# Mean nearest-neighbour distance and surface energy for a set of films with (001) faces

Calculated with PBE in ABINIT, the mean nearest-neighbour distance and surface energy of 6 films with (001) faces are summarized in the following table.

```
crystal    crystal structure    film  mean nearest-neighbour distance (Å)  surface energy (J/m²)
GeO2(001)             rutile   4.4 Å                               1.7869                    2.1
ScN(001)           rock salt  11.3 Å                               2.2039                    1.2
ScP(001)           rock salt   8.0 Å                               2.6130                    0.8
AgBr(001)          rock salt  11.7 Å                               2.8610                    0.1
BaS(001)           rock salt  16.1 Å                               3.1638                    0.3
TlI(001)           rock salt   3.6 Å                               3.5609                    0.1
```

Crystals with a larger mean nearest-neighbour distance tend to have a lower surface energy. For BaS(001) and AgBr(001), the trend does not hold: the mean nearest-neighbour distance is 3.1638 Å for BaS(001) and 2.8610 Å for AgBr(001), whereas the surface energy is 0.3 J/m² and 0.1 J/m², respectively, so the surface energy of BaS(001) is higher.